I ran 10 crystals that contain calcium through the unnamed code at the PBEsol level. The table gives their volume per atom and density. I didn't calculate the mean atomic mass. It's taken from the formula of each crystal.

| crystal | mean atomic mass (u) | volume per atom (Å³) | density (g/cm³) |
|---|---|---|---|
| CaHfN2 (I4_1/amd) | 61.6 | 12.628 | 8.1 |
| Ba2Sr2CaO5 (Cm) | 57.0 | 17.724 | 5.3 |
| CaInSb (R3m) | 92.2 | 30.472 | 5.0 |
| Ca3Zn2O5 (R-3m) | 33.1 | 11.815 | 4.7 |
| CaVO3 (cubic perovskite) | 27.8 | 10.587 | 4.4 |
| SrCaO4 (I422) | 31.9 | 12.367 | 4.3 |
| SrCa (R-3m) | 63.8 | 46.016 | 2.3 |
| Ca4As2S (P3m1) | 48.9 | 35.318 | 2.3 |
| Ca3SiS (P3m1) | 36.1 | 27.283 | 2.2 |
| SrCa4 (I4/m) | 49.6 | 42.675 | 1.9 |

CaVO3 has the smallest volume per atom here, 10.587 Å³. At the other end is SrCa, with 46.016 Å³. Crystals with a larger volume per atom mostly have a higher mean atomic mass as well. It's a tendency, not a rule. Ca4As2S and CaHfN2 go against this. Ca4As2S has the larger volume per atom of the two (35.318 Å³ against 12.628 Å³), but its mean atomic mass is lower: 48.9 u against 61.6 u. SrCa4 does not follow the tendency either, compared with CaInSb. Its volume per atom is larger, at 42.675 Å³ against 30.472 Å³. Its mean atomic mass is lower, though, at 49.6 u against 92.2 u. The 4 crystals that contain oxygen have a mean volume per atom of 13.123 Å³. The others average 32.399 Å³.